## Table of calculated electron affinity, ionisation energy and minimum direct gap for films that contain magnesium

For 11 films that contain magnesium, the electron affinity, ionisation energy and minimum direct gap were calculated with TASK. The calculations were performed with VASP 6.6.1, and the results are collected in the table. Prior to these calculations, all structures had been relaxed with HSE06.

```
crystal           crystal structure    film  electron affinity (eV)  ionisation energy (eV)  minimum direct gap (eV)
MgZn2P2(11-20)                P-3m1   9.8 Å                     2.9                     4.7                      2.0
MgSn2Pb2Se5(010)               Imm2  12.0 Å                     2.7                     4.2                      1.8
MgSnPbSe3(11-20)               P3m1   8.3 Å                     2.5                     4.9                      2.6
Mg2CdSe3(010)                    Cc   6.3 Å                     2.4                     6.2                      3.8
MgNiO3(0001)                    R-3   4.5 Å                     2.2                     4.0                      1.9
SrMg2As2(11-20)               P-3m1  17.6 Å                     1.7                     4.3                      2.8
BaMg2As2(11-20)               P-3m1  13.4 Å                     1.6                     4.1                      2.6
MgGeO3(10-11)                   R-3  12.3 Å                     1.6                     6.1                      4.5
Mg3N2(10-10)               P6_3/mmc   9.0 Å                     1.4                     2.8                      1.4
Sr2MgSb2(110)                Cmc2_1   9.2 Å                     1.0                     2.9                      1.9
MgS(11-20)                 wurtzite  14.1 Å                     1.0                     6.9                      5.9
```

Where the minimum direct gap is larger, the ionisation energy is mostly higher too. Counter to this tendency, the ionisation energy of MgNiO3(0001) (4.0 eV) is lower than that of MgSn2Pb2Se5(010) (4.2 eV), even though the minimum direct gap of MgNiO3(0001) is larger (1.9 eV vs 1.8 eV). The minimum direct gap ranges from 1.4 eV for Mg3N2(10-10) to 5.9 eV for MgS(11-20).